## Distance to the site's neighbours and change in volume per atom of point defects in crystals that contain germanium

The table lists 18 point defects in crystals that contain germanium with their distance to the site's neighbours and change in volume per atom. All values were calculated with PBEsol in GPAW 26.7.0.

```
crystal   crystal structure                                              defect  mean distance to neighbours (Å)  change in volume (%)
Si6Ge5C                  Cm                                               20% P                             2.30                 -3.36
Ge                 I4_1/amd   12.5% As, +0.5% biaxial strain in the (001) plane                             2.52                  1.67
MoSiGe                 I4mm                          Nb-doped, cell of 27 atoms                             2.67                  0.88
Si5Ge7                 P3m1                                               20% P                             2.39                 -0.03
CsGeI2Br               Pmm2                                            12.5% Se                             2.52                 -3.12
Si3Ge                 P-6m2                                             4.17% P                             2.39                 -0.36
SiGe4Sn3               P3m1                                              25% Sb                             2.64                  6.66
Pd2SiGe              P2_1/m                                              25% Zn                             2.64                 -0.13
Si7Ge6C                  R3                          Ga-doped, cell of 28 atoms                             2.42                  0.45
SiGe2Pb               P-4m2                                            12.5% Ga                             2.49                  0.44
SiGe                    R3m  12.5% Mn, +2.4% biaxial strain in the (0001) plane                             2.40                 -0.81
Si3Ge5                 P3m1                           B-doped, cell of 48 atoms                             2.09                 -1.88
Si4Ge3Sn               Pmm2    6.25% P, +4.5% biaxial strain in the (010) plane                             2.51                 -0.31
Si2GeSn                Pmm2                          Sb-doped, cell of 24 atoms                             2.80                  2.29
SiGe6Sn5               P3m1                                            16.7% As                             2.50                  0.90
Si5Ge3                 P3m1                           P-doped, cell of 32 atoms                             2.37                 -0.80
Si3Ge2C                Imm2                                               25% P                             2.32                 -2.51
GeSn            zinc blende                                             6.25% P                             2.63                  0.27
```

Of all crystals here, Sb-doped Si2GeSn has the largest distance to the site's neighbours. Its value is 2.80 Å. The smallest distance to the site's neighbours belongs to B-doped Si3Ge5, with 2.09 Å. In most cases, a crystal with a larger change in volume per atom also has a larger distance to the site's neighbours. This is a tendency, not a law. Among the departures from this tendency is Si5Ge7 with 20% P. Its change in volume per atom of -0.03 % exceeds the -3.12 % of CsGeI2Br with 12.5% Se, whereas its distance to the site's neighbours (2.39 Å) is smaller than the 2.52 Å found for CsGeI2Br with 12.5% Se. SiGe6Sn5 with 16.7% As and Pd2SiGe with 25% Zn also break the trend. The change in volume per atom of SiGe6Sn5 with 16.7% As is larger, at 0.90 % against -0.13 %. But the distance to the site's neighbours of SiGe6Sn5 with 16.7% As is smaller, at 2.50 Å against 2.64 Å. The distance to the site's neighbours averages 2.62 Å over the 5 crystals that contain tin. Over the other crystals it averages 2.42 Å.